Each row of the table is one of 10 point defects in crystals that contain oxygen. The defect formation energy and maximum atomic spin moment are given for each. The calculations used PBEsol and were run in VASP 6.6.1.

```json
[
  {"crystal": "FePO3", "crystal structure": "R3m", "defect": "Fe vacancy, cell of 39 atoms", "defect formation energy (eV)": 2.3, "max. spin moment of an atom (μB)": 3.8},
  {"crystal": "FeBO3", "crystal structure": "R-3c", "defect": "Fe vacancy, cell of 39 atoms", "defect formation energy (eV)": 4.1, "max. spin moment of an atom (μB)": 3.8},
  {"crystal": "MoPO5", "crystal structure": "P4/n", "defect": "Mo vacancy, cell of 27 atoms", "defect formation energy (eV)": 9.7, "max. spin moment of an atom (μB)": 1.3},
  {"crystal": "Y2O3", "crystal structure": "Ia-3", "defect": "H interstitial, cell of 41 atoms", "defect formation energy (eV)": 2.1, "max. spin moment of an atom (μB)": 0.1},
  {"crystal": "ScFeBi2O6", "crystal structure": "R3", "defect": "O interstitial, cell of 31 atoms", "defect formation energy (eV)": 1.2, "max. spin moment of an atom (μB)": 3.9},
  {"crystal": "TiO2", "crystal structure": "P4_2/mnm", "defect": "F interstitial, cell of 25 atoms", "defect formation energy (eV)": 1.0, "max. spin moment of an atom (μB)": 0.4},
  {"crystal": "BeSO4", "crystal structure": "I-4", "defect": "Be vacancy, cell of 29 atoms", "defect formation energy (eV)": 9.3, "max. spin moment of an atom (μB)": 0.3},
  {"crystal": "LiO", "crystal structure": "P6_3/mmc", "defect": "Li interstitial, cell of 33 atoms", "defect formation energy (eV)": 2.5, "max. spin moment of an atom (μB)": 0.4},
  {"crystal": "Mn2BiSbO6", "crystal structure": "R3", "defect": "Sb-on-Mn antisite (site 2 of 2), cell of 30 atoms", "defect formation energy (eV)": 2.7, "max. spin moment of an atom (μB)": 4.2},
  {"crystal": "Na2SeO3", "crystal structure": "P321", "defect": "Na vacancy (site 1 of 3), cell of 35 atoms", "defect formation energy (eV)": 3.8, "max. spin moment of an atom (μB)": 0.0}
]
```

In this table, knowing the maximum atomic spin moment of a crystal tells you little about its defect formation energy. The two are not clearly linked. Look at the 3 crystals that contain iron. On average their maximum atomic spin moment is 3.8 μB. For all the others it is 1.0 μB. Which crystal has the largest maximum atomic spin moment? It is the Sb-on-Mn antisite in Mn2BiSbO6, at 4.2 μB. The smallest belongs to the Na vacancy in Na2SeO3, at 0.0 μB. We treat neutral defects only. Their energies assume the atoms come from, or go to, the pure elements.